This table gives the Fermi velocity and mean nearest-neighbour distance of 8 crystals that contain copper, as obtained from rSCAN calculations carried out in GPAW. The column with the mean atomic mass contains no calculated values. These follow from the formula of each crystal.

```
crystal     structure  mean atomic mass (u)  mean Fermi velocity (×10⁵ m/s)  mean nearest-neighbour distance (Å)
Cu2Ir       CdI2 type                 106.4                            4.31                                 2.55
CuPd        CsCl type                  85.0                            4.37                                 2.59
Cu2Rh       CdI2 type                  76.7                            3.77                                 2.55
Cu2Ge    antifluorite                  66.6                           10.81                                 2.44
ZnCu        CsCl type                  64.5                           14.09                                 2.53
NiCu3          I4/mmm                  62.3                            5.91                                 2.50
CuO       zinc blende                  39.8                            2.87                                 1.94
Al2Cu    antifluorite                  39.2                           11.87                                 2.48
```

Of all entries, CuPd shows the largest mean nearest-neighbour distance, at 2.59 Å, while CuO shows the smallest mean nearest-neighbour distance, at 1.94 Å. Looking down the table, one sees that the mean nearest-neighbour distance mostly follows the mean atomic mass: crystals with a higher mean atomic mass usually have a larger mean nearest-neighbour distance. A comparison of Cu2Ge with NiCu3 runs against this tendency: Cu2Ge has a higher mean atomic mass (66.6 u against 62.3 u), and yet its mean nearest-neighbour distance, 2.44 Å, is smaller than the 2.50 Å of NiCu3. CuO and Al2Cu have nearly the same mean atomic mass (39.8 u and 39.2 u), but their mean nearest-neighbour distance differs clearly: 1.94 Å for CuO and 2.48 Å for Al2Cu.